In the table, calculated values of the density, mean nearest-neighbour distance and formation energy are given for 15 crystals of three elements. The calculations were performed with VASP at the PBE level. The mean atomic mass was determined from the formula of each crystal, not from the calculations.

| crystal | mean atomic mass (u) | density (g/cm³) | mean nearest-neighbour distance (Å) | formation energy (eV/atom) |
|---|---|---|---|---|
| GaCoW2 (Heusler) | 124 | 14.401 | 2.6489 | 0.36 |
| Fe2NiRu (P4/mmm) | 68 | 9.141 | 2.5058 | 0.14 |
| AlSb2P3 (P-3m1) | 61 | 4.955 | 2.6883 | 0.01 |
| CoIrMo6 (Pm-3) | 103 | 11.362 | 2.5165 | -0.01 |
| Li4GaNi5 (P4/m) | 39 | 5.699 | 2.4469 | -0.05 |
| InPt6As (P4/mmm) | 170 | 17.331 | 2.8215 | -0.18 |
| InAg3O2 (Pmma) | 78 | 6.516 | 2.1307 | -0.20 |
| In2AsP (Pmn2_1) | 84 | 4.973 | 2.6051 | -0.23 |
| GaInSe3 (P6_3/mmc) | 84 | 5.403 | 2.6295 | -0.38 |
| Ti3PtSi4 (P2_1/m) | 56 | 6.241 | 2.4884 | -0.62 |
| BaCd2As2 (P-3m1) | 102 | 5.977 | 2.8943 | -0.65 |
| MgHf11Si8 (P4/m) | 111 | 10.172 | 2.6186 | -0.74 |
| RhIr3O8 (P2/m) | 67 | 10.262 | 1.9741 | -0.82 |
| Mg2CdO3 (Immm) | 35 | 5.214 | 2.1340 | -2.08 |
| TiNiO3 (R-3) | 31 | 5.013 | 1.9179 | -2.10 |

Where the mean atomic mass is higher, the density is mostly higher too. A departure from this tendency is seen for In2AsP and Ti3PtSi4. Although the mean atomic mass of In2AsP (84 u) is higher than that of Ti3PtSi4 (56 u), its density is lower, at 4.973 g/cm³ against 6.241 g/cm³. The lower density of In2AsP compared with Ti3PtSi4 is obtained despite its heavier atoms. The reason is the volume per atom, which is 28.0 Å³ for In2AsP and 15.0 Å³ for Ti3PtSi4. Density being mean atomic mass over volume per atom, the difference in volume decides the result. For BaCd2As2 relative to RhIr3O8, too, the tendency is not observed. With 102 u against 67 u, the mean atomic mass of BaCd2As2 is higher, whereas its density of 5.977 g/cm³ is lower than the value of 10.262 g/cm³ found for RhIr3O8. For BaCd2As2, the mean atomic mass is higher than for RhIr3O8, yet the density is lower. This follows from the larger volume per atom of BaCd2As2, with 28.4 Å³ against 10.9 Å³. Since density equals mean atomic mass divided by volume per atom, the heavier mass is more than compensated. The extremes of the density are given by InPt6As with 17.331 g/cm³ at the upper end and by AlSb2P3 with 4.955 g/cm³ at the lower end. A pair with closely matching mean atomic masses is formed by CoIrMo6 (103 u) and BaCd2As2 (102 u). Their densities are nevertheless clearly apart, at 11.362 g/cm³ and 5.977 g/cm³.